Crystals that contain indium: mean nearest-neighbour distance and formation energy

The table lists mean nearest-neighbour distance and formation energy for 9 crystals that contain indium. All values were calculated with PBE+D3(BJ) in CP2K 2026.2.

| crystal | mean nearest-neighbour distance (Å) | formation energy (eV/atom) |
|---|---|---|
| SrInSn (Pnma) | 3.1466 | −0.5490 |
| Ga2In4As3P3 (Cm) | 2.5073 | −0.2274 |
| InP (wurtzite) | 2.5567 | −0.1957 |
| In3As2P (P3m1) | 2.6067 | −0.1884 |
| Ga3InSb3As (Amm2) | 2.5956 | −0.1344 |
| In6SbAs5 (P3m1) | 2.6644 | −0.1333 |
| In3SbAs2 (I-4m2) | 2.6951 | −0.0970 |
| GaIn3Sb2P2 (Amm2) | 2.5764 | −0.0878 |
| In2TlP3 (P3m1) | 2.5693 | −0.0412 |

The mean nearest-neighbour distance ranges from 2.5073 Å for Ga2In4As3P3 to 3.1466 Å for SrInSn. Across these crystals, mean nearest-neighbour distance does not follow formation energy in any clear way.